# Calculated volume per atom and density of crystals of space group Amm2

Each of the 19 crystals of space group Amm2 below appears with its volume per atom and density, computed with SevenNet-l3i5 in SevenNet.

```
crystal        volume per atom (Å³)  density (g/cm³)
HfCo3Ir3As4                   14.53             12.8
Ni4Pt2Si3                     12.89             10.2
Ti2TaNi2PdGe3                 14.66              9.0
NaHf2BiO6                     14.23              8.0
Zr2TiPb3O9                    14.46              7.6
MnCu7As4                      14.54              7.6
Zr3Cu2Pd2Si2                  16.38              7.5
CaSn2PbO6                     13.66              7.1
RuPbSO3                       15.43              7.0
BeCdTeSe                      23.32              5.8
Ti3Co2NiSi3                   13.05              5.7
ZrGe3O8                       11.11              5.4
Ta3NbO10                      17.91              5.3
In4Sb3P                       34.01              5.2
Ge7Sn                         25.07              5.2
SiGe7                         23.27              4.8
NbSe2F                        28.30              4.0
Sc2AlGaAs4                    26.57              3.8
MgZn2CdS4                     23.49              3.5
```

- Where the volume per atom is larger, the density is in most cases lower.
- One case against the tendency: Ti2TaNi2PdGe3, with a larger volume per atom than ZrGe3O8 (14.66 Å³ against 11.11 Å³), has a density of 9.0 g/cm³, which is higher than the 5.4 g/cm³ of ZrGe3O8.
- The higher density of Ti2TaNi2PdGe3 comes from the mean atomic mass, 79.8 u compared with 36.4 u for ZrGe3O8. This outweighs its larger volume per atom.
- The density ranges from 3.5 g/cm³ for MgZn2CdS4 to 12.8 g/cm³ for HfCo3Ir3As4.